Effective hole mass, band gap and effective electron mass across crystals that contain tellurium

This page collects 15 crystals that contain tellurium together with their effective hole mass, band gap and effective electron mass, which we calculated with PBE+D3 using CP2K. Structure relaxation was done separately with PBEsol before the calculations shown here. Unlike the other columns, the mean atomic mass comes straight from the formula rather than from the calculations. The band gaps here come from PBE+D3, which usually gives values smaller than measured.

| crystal | structure | hole mass (mₑ) | mean atomic mass (u) | band gap (eV) | electron mass (mₑ) |
|---|---|---|---|---|---|
| ZnCdHgTe3 | P1 | 0.088 | 126.9 | 0.38 | 0.03 |
| Zn2Cd3HgTe6 | P1 | 0.127 | 119.5 | 0.60 | 0.05 |
| Zn2Cd2TeSe3 | Cm | 0.193 | 90.0 | 0.38 | 0.07 |
| Mg2ZnHg2Te5 | Cm | 0.171 | 115.3 | 0.69 | 0.07 |
| ZnCd2Te3 | Cm | 0.177 | 112.2 | 0.91 | 0.07 |
| Zn4Cd8Te4Se5S3 | P1 | 0.239 | 90.1 | 0.72 | 0.09 |
| Zn4Cd8Te4Se3S5 | P1 | 0.264 | 86.2 | 0.73 | 0.10 |
| MgZn4CdTe6 | C2 | 0.217 | 97.0 | 1.30 | 0.10 |
| Mg3Zn5Cd2Te10 | Pm | 0.282 | 95.0 | 1.25 | 0.11 |
| Zn4Cd8Te4SeS7 | P1 | 0.289 | 82.3 | 0.77 | 0.11 |
| Mg2Zn2Te3Se | Pm | 0.267 | 80.1 | 0.84 | 0.11 |
| Mg2Zn2CdTe5 | Pm | 0.302 | 93.0 | 1.33 | 0.11 |
| SnTeO4 | Cmmm | 0.644 | 51.7 | 0.64 | 0.42 |
| GeTeO4 | Cmmm | 0.565 | 44.0 | 0.55 | 0.86 |
| SiTeO4 | Cmmm | 0.506 | 36.6 | 0.34 | 0.98 |

No clear trend links the band gap to the mean atomic mass in the data shown here.